Values of density and mean nearest-neighbour distance for 18 crystals of space group I4/mmm. They were calculated in UPET with PET-MAD-S 1.6. Unlike the other columns, the mean atomic mass is derived from the formula.

| crystal | density (g/cm³) | mean nearest-neighbour distance (Å) | mean atomic mass (u) |
|---|---|---|---|
| K2MgF4 | 2.887 | 2.1689 | 25.5 |
| ZrAl3 | 4.132 | 2.8388 | 43.0 |
| Mg3Br4F2 | 3.131 | 2.2629 | 47.8 |
| Zn3Br4F2 | 4.219 | 2.2331 | 61.5 |
| Sr2IrO4 | 7.403 | 2.1192 | 61.6 |
| ZrZn3 | 7.291 | 2.7619 | 71.8 |
| Ba2Zn3As2O2 | 6.281 | 2.4351 | 72.5 |
| Hf4Co4Si7 | 9.315 | 2.4549 | 76.4 |
| Cu2Rh | 10.309 | 2.5297 | 76.7 |
| Cs2AuF4 | 5.844 | 2.4262 | 77.0 |
| Hf3TiN4 | 11.870 | 2.2251 | 79.9 |
| Cd4PbS5 | 6.300 | 2.6894 | 81.7 |
| Zr2Zn | 6.735 | 2.9188 | 82.6 |
| Zr3Ag | 7.464 | 3.0338 | 95.4 |
| Sn4PbTe5 | 6.623 | 3.1904 | 132.0 |
| Nb3Au2 | 12.556 | 2.8539 | 134.5 |
| Hf2Pd | 13.322 | 2.8712 | 154.5 |
| Pb5Te4Se | 7.923 | 3.1921 | 162.5 |

For mean nearest-neighbour distance, the top value is 3.1921 Å, for Pb5Te4Se. The bottom value is 2.1192 Å, for Sr2IrO4. A higher mean atomic mass mostly goes with a larger mean nearest-neighbour distance in this table. An example that breaks the trend is Hf3TiN4, whose mean atomic mass of 79.9 u is higher than the 43.0 u of ZrAl3, but whose mean nearest-neighbour distance of 2.2251 Å is smaller than the 2.8388 Å of ZrAl3.